The table below lists the Poisson's ratio and bulk modulus of 9 crystals that contain hafnium. All values were calculated with SevenNet-l3i5 in SevenNet 0.13.0.

| crystal | structure | Poisson's ratio | bulk modulus (GPa) |
|---|---|---|---|
| Zr2HfN3 | C2/c | 0.29 | 250 |
| Sr2ZrHfO6 | P4mm | 0.30 | 145 |
| Hf3V2N5 | Immm | 0.35 | 248 |
| HfNiIrSi2 | Cccm | 0.38 | 198 |
| ZrHf2SnO8 | Cm | 0.39 | 172 |
| Zr2HfNbO8 | Amm2 | 0.39 | 162 |
| Zr3HfV2Re6 | P3m1 | 0.48 | 234 |
| ZrHfVRe3 | P6_3mc | 0.48 | 233 |
| Hf2VRe3 | P6_3/mmc | 0.48 | 231 |

Within this table, the Poisson's ratio and the bulk modulus show no clear relation to each other. On average, the bulk modulus is 160 GPa for the 3 crystals that contain oxygen and 232 GPa for the others.